This brief covers 16 crystals with the half-Heusler structure that contain silicon. The volume per atom and density of states near the Fermi level in the table come from my PBE calculations in CP2K.

```
crystal  volume per atom (Å³)  DOS within 0.2 eV of the Fermi level (states/eV per atom)
TaNiSi                 15.130                                                      0.724
NiSiAs                 15.468                                                      0.590
IrMoSi                 16.690                                                      0.727
GaCuSi                 16.416                                                      0.270
TaPtSi                 18.010                                                      1.219
NbPtSi                 18.160                                                      1.377
VRuSi                  15.620                                                      1.502
NiSiGe                 14.791                                                      0.350
NbRuSi                 17.329                                                      1.214
VNiSi                  13.726                                                      1.302
GaAgSi                 19.127                                                      0.285
NbNiSi                 15.248                                                      0.959
NiIrSi                 14.293                                                      0.875
VPtSi                  16.487                                                      0.756
HfCoSi                 16.082                                                      1.576
PtMoSi                 17.335                                                      1.328
```

I find no clear link between the volume per atom and the density of states near the Fermi level for these crystals.